Point defects in crystals that contain molybdenum: calculated maximum shift of a host atom and outward shift of the neighbours

The table below lists the maximum shift of a host atom and outward shift of the neighbours of 14 point defects in crystals that contain molybdenum, calculated with rev-vdW-DF2 in VASP 6.6.1.

| crystal | crystal structure | defect | max. shift of a host atom (Å) | mean outward shift of neighbours (Å) |
|---|---|---|---|---|
| W3MoTe3Se5 | P3m1 | Se vacancy (site 2 of 5), cell of 35 atoms | 0.1 | 0.02 |
| MoTe2 | P6_3/mmc | Mo-on-Te antisite, cell of 24 atoms | 0.2 | −0.15 |
| Mo2TeS3 | P3m1 | Mo-on-Te antisite, cell of 24 atoms | 0.1 | −0.06 |
| MoSe2 | P6_3/mmc | Se-on-Mo antisite, cell of 24 atoms | 0.2 | 0.10 |
| TiMoTe4 | P-6m2 | Ti vacancy, cell of 23 atoms | 0.0 | 0.02 |
| Mo4Te6SeS | P3m1 | S-on-Te antisite (site 4 of 6), cell of 36 atoms | 0.1 | −0.10 |
| Mo2Te3Se | P2_1/m | Te vacancy (site 3 of 3), cell of 23 atoms | 0.1 | 0.08 |
| TiMoTe3Se | P3m1 | Mo-on-Ti antisite, cell of 24 atoms | 0.0 | −0.01 |
| WMoTe3Se | P3m1 | W-on-Te antisite (site 2 of 3), cell of 24 atoms | 0.2 | −0.18 |
| TiMoTe2S2 | P3m1 | Mo-on-Te antisite (next to 3 Mo), cell of 24 atoms | 0.2 | −0.16 |
| WMoTe4 | Pmma | Te-on-Mo antisite, cell of 24 atoms | 0.5 | 0.32 |
| WMoSe4 | P-6m2 | Se-on-Mo antisite, cell of 24 atoms | 0.2 | 0.10 |
| MoSeS | P-6m2 | Mo vacancy (next to 6 Se), cell of 23 atoms | 0.1 | −0.08 |
| TaMoTe4 | P-6m2 | Te vacancy (next to 3 Mo), cell of 23 atoms | 0.1 | −0.05 |

There is no evident trend linking maximum shift of a host atom to outward shift of the neighbours in the data below. Of all entries, the Te-on-Mo antisite in WMoTe4 has the largest outward shift of the neighbours at 0.32 Å, while the W-on-Te antisite in WMoTe3Se has the smallest at −0.18 Å.